# Results for crystals that contain aluminium, density of states near the Fermi level and maximum atomic spin moment

For 6 crystals that contain aluminium I computed the density of states near the Fermi level and maximum atomic spin moment with r2SCAN in the unnamed code, and the results are collected in the table below. Before these calculations, all structures had been relaxed with PBEsol.

<table>
<tr><th>crystal</th><th>structure</th><th>DOS within 0.2 eV of the Fermi level (states/eV per atom)</th><th>max. spin moment of an atom (μB)</th></tr>
<tr><td>Al2Co3Ag3</td><td>Fmmm</td><td>0.417</td><td>1.654</td></tr>
<tr><td>Al5Co2Pt3</td><td>Cmmm</td><td>0.310</td><td>1.127</td></tr>
<tr><td>AlCo2</td><td>P-3m1</td><td>0.550</td><td>2.180</td></tr>
<tr><td>Al2Fe6C</td><td>P4/mmm</td><td>0.622</td><td>2.572</td></tr>
<tr><td>MnAl2Co</td><td>P4/mmm</td><td>0.341</td><td>2.626</td></tr>
<tr><td>RbAlCuN2</td><td>P-4m2</td><td>0.132</td><td>0.462</td></tr>
</table>

Crystals with a higher density of states near the Fermi level tend to have a larger maximum atomic spin moment as well, though the trend is not strict. This does not hold for AlCo2 and MnAl2Co: the density of states near the Fermi level of AlCo2 is higher (0.550 states/eV per atom compared with 0.341 states/eV per atom), but its maximum atomic spin moment is smaller, 2.180 μB against 2.626 μB. The density of states near the Fermi level is highest for Al2Fe6C, at 0.622 states/eV per atom, and lowest for RbAlCuN2, at 0.132 states/eV per atom.